On the density and Poisson's ratio of crystals of four elements

The table lists the density and Poisson's ratio of 7 crystals of four elements, calculated with MACE-MPA-0 in MACE 0.3.16.

| crystal | density (g/cm³) | Poisson's ratio |
|---|---|---|
| Al3In2As3P2 (Cm) | 4.059 | 0.3139 |
| MgZn2CoF8 (P-1) | 4.190 | 0.3118 |
| Sc8AlInN10 (P4/m) | 4.713 | 0.2072 |
| GdAl2GaO6 (Cm) | 5.309 | 0.3342 |
| Zn2CdCoO4 (Pm) | 5.676 | 0.3765 |
| YCuTeO (P3m1) | 5.734 | 0.3673 |
| CdHgSeS (Pmm2) | 6.146 | 0.3626 |

The density ranged from 4.059 g/cm³ for Al3In2As3P2 to 6.146 g/cm³ for CdHgSeS. A higher density tended to go with a higher Poisson's ratio. This did not hold for Sc8AlInN10 and Al3In2As3P2. Sc8AlInN10 had a higher density (4.713 g/cm³, against 4.059 g/cm³ for Al3In2As3P2), and yet its Poisson's ratio was lower: 0.2072 against 0.3139.